Calculated formation energy and density of states near the Fermi level for crystals that contain iridium

VASP was used with PBEsol to calculate formation energy and density of states near the Fermi level. The calculations cover 11 crystals that contain iridium. The table below gives the results. Mean atomic masses are taken from the chemical formulas. They are not outputs of the calculations.

```
crystal      structure  formation energy (eV/atom)  DOS within 0.2 eV of the Fermi level (states/eV per atom)  mean atomic mass (u)
Al4NiPtIr2          Pm                     -0.7784                                                       0.45                 93.27
ZrIr3       Cu3Au type                     -0.7497                                                       0.67                166.97
GdMgIr4          F-43m                     -0.4975                                                       0.93                158.41
CoIrSiGe        Pmn2_1                     -0.4736                                                       0.52                 87.97
NiIrGe2         P2_1/m                     -0.3729                                                       0.28                 99.04
Ti6PdIr          P-6m2                     -0.3228                                                       1.40                 73.23
PdIrGe          P4/nmm                     -0.2479                                                       0.68                123.76
Ti7Ir             Pm-3                     -0.2075                                                       1.77                 65.91
GaIr3Ge2        P6/mmm                     -0.2024                                                       0.47                131.94
Al2Cd4AuIr         R3m                     -0.0592                                                       0.36                111.60
CuIr3            P-6m2                      0.1096                                                       1.09                160.05
```

The density of states near the Fermi level does not follow the formation energy in any clear way here. The formation energy is highest for CuIr3 (0.1096 eV/atom) and lowest for Al4NiPtIr2 (-0.7784 eV/atom).

Whether each crystal can be made is not determined by calculations of this kind. Some are known only on paper.